We report here the distance to the site's neighbours and change in volume per atom of 11 mercury-doped crystals. Each value comes from a SevenNet-0 calculation run in SevenNet.

| crystal | crystal structure | defect | mean distance to neighbours (Å) | change in volume (%) |
|---|---|---|---|---|
| GaN | zinc blende | Hg-doped, cell of 32 atoms | 2.213 | 2.208 |
| SrCdPI | Pmm2 | Hg-doped, cell of 32 atoms | 2.417 | 1.094 |
| GaAlP2 | P3m1 | Hg-doped, cell of 36 atoms | 2.539 | 1.246 |
| PbTe | rock salt | Hg-doped, cell of 32 atoms | 3.253 | −0.832 |
| GaInSbAs | R3m | Hg-doped, cell of 28 atoms | 2.723 | −0.132 |
| InN | zinc blende | Hg-doped, cell of 32 atoms | 2.320 | 1.360 |
| Al4Ag3 | R3m | Hg-doped, cell of 28 atoms | 2.945 | 1.580 |
| La2MgZn3Al4 | P-4m2 | Hg-doped, cell of 30 atoms | 2.725 | 1.175 |
| ZnCdSi2P4 | I-4 | Hg-doped, cell of 40 atoms | 2.570 | −0.041 |
| LaAlO3 | I4/mcm | Hg-doped, cell of 40 atoms | 2.213 | 5.617 |
| AlCuO2 | P6_3/mmc | Hg-doped, −1% biaxial strain in the (0001) plane, cell of 32 atoms | 2.137 | 1.668 |

The distance to the site's neighbours and the change in volume per atom tend to move in opposite directions: a larger distance to the site's neighbours usually comes with a smaller change in volume per atom. Not every pair follows the rule. For Hg-doped Al4Ag3 the distance to the site's neighbours is 2.945 Å and for Hg-doped SrCdPI it is 2.417 Å, yet the change in volume per atom of Hg-doped Al4Ag3 (1.580 %) is larger than that of Hg-doped SrCdPI (1.094 %).

The same kind of deviation is seen between Hg-doped La2MgZn3Al4 and Hg-doped ZnCdSi2P4. The distance to the site's neighbours of Hg-doped La2MgZn3Al4 is larger than that of Hg-doped ZnCdSi2P4 (2.725 Å and 2.570 Å), and yet the change in volume per atom of Hg-doped La2MgZn3Al4 is larger, at 1.175 % against −0.041 %. Among these crystals, Hg-doped PbTe has the largest distance to the site's neighbours (3.253 Å), while Hg-doped AlCuO2 has the smallest (2.137 Å).